The table below lists the band gaps of 15 crystals of two elements, as calculated with r2SCAN+D4 in the unnamed plane-wave code. The mean atomic mass is not a calculated result. It follows directly from the chemical formula.

```
crystal,structure,mean atomic mass (u),band gap (eV)
BeO,wurtzite,12.51,8.64
Li2S,antifluorite,15.31,3.87
MgO,CsCl type,20.15,3.56
ScF3,R-3c,25.49,7.30
Ga2O3,corundum,37.49,3.65
ZrO2,Pnma,41.07,3.45
Cu2O,Pn-3m,47.70,0.82
ZnS,zinc blende,48.72,2.75
Ni3Ge,Cu3Au type,62.18,0.00
TiGe2,Fddd,64.38,0.00
WCl4,C2/m,65.13,0.41
MnBr2,R-3m,71.58,2.51
CdS,rock salt,72.23,0.75
InSe,P-6m2,96.90,0.84
SnSe,Cmcm,98.84,0.45
```

For most pairs of crystals in the table, the one whose band gap is larger has the lower mean atomic mass. Not every pair fits the tendency. The band gap of InSe (0.84 eV) is larger than that of Ni3Ge (0.00 eV), but the mean atomic mass of InSe, 96.90 u, is higher than the 62.18 u found for Ni3Ge.